Each row of the table below is one of 10 point defects in crystals that contain selenium. The columns give the change in volume per atom, maximum gap near the Fermi level and distance to the site's neighbours, which we calculated with r2SCAN+D3(BJ) in the unnamed code.

```
crystal       crystal structure                                                                  defect  change in volume (%)  max. gap near the Fermi level (eV)  mean distance to neighbours (Å)
Se                       P3_221                                                                 3.7% Bi                   0.6                                 0.3                             2.74
Bi3SbTe3Se3                  Cm                                              Ti-doped, cell of 30 atoms                  -1.8                                 0.4                             2.78
Bi3Sb3Te5Se4                 P1                                               P-doped, cell of 30 atoms                  -1.7                                 0.4                             2.71
Bi2SeO2                  I4/mmm                                               P-doped, cell of 25 atoms                  -0.3                                 0.5                             3.52
In8TeSe6S                   R3m                                              As-doped, cell of 32 atoms                  -0.8                                 0.5                             2.58
SnSe2                 CdI2 type                                              Rh-doped, cell of 27 atoms                  -4.2                                 0.7                             2.51
AlCuSeS                      Cm  Br-doped, −2.25% biaxial strain in the (11-20) plane, cell of 36 atoms                   0.1                                 0.9                             2.86
MoSeS                       R3m                          25% Cl, −3% biaxial strain in the (0001) plane                   0.6                                 1.1                             2.47
Al4Se3S                    P3m1                                              Zn-doped, cell of 32 atoms                  -0.7                                 1.1                             2.46
GeSe2                     I-42d                                              Si-doped, cell of 48 atoms                  -0.3                                 1.8                             2.28
```

The distance to the site's neighbours was largest for P-doped Bi2SeO2 at 3.52 Å and smallest for Si-doped GeSe2 at 2.28 Å. When we sorted the crystals by distance to the site's neighbours, the maximum gap near the Fermi level mostly went the other way: where the distance to the site's neighbours was larger, the maximum gap near the Fermi level was usually smaller. The trend did not hold for every pair. P-doped Bi2SeO2 had the larger distance to the site's neighbours (3.52 Å against 2.74 Å), yet its maximum gap near the Fermi level (0.5 eV) was larger than that of Se with 3.7% Bi (0.3 eV). Br-doped AlCuSeS was also an exception: its distance to the site's neighbours was larger than that of P-doped Bi3Sb3Te5Se4 (2.86 Å against 2.71 Å), yet its maximum gap near the Fermi level was larger (0.9 eV against 0.4 eV).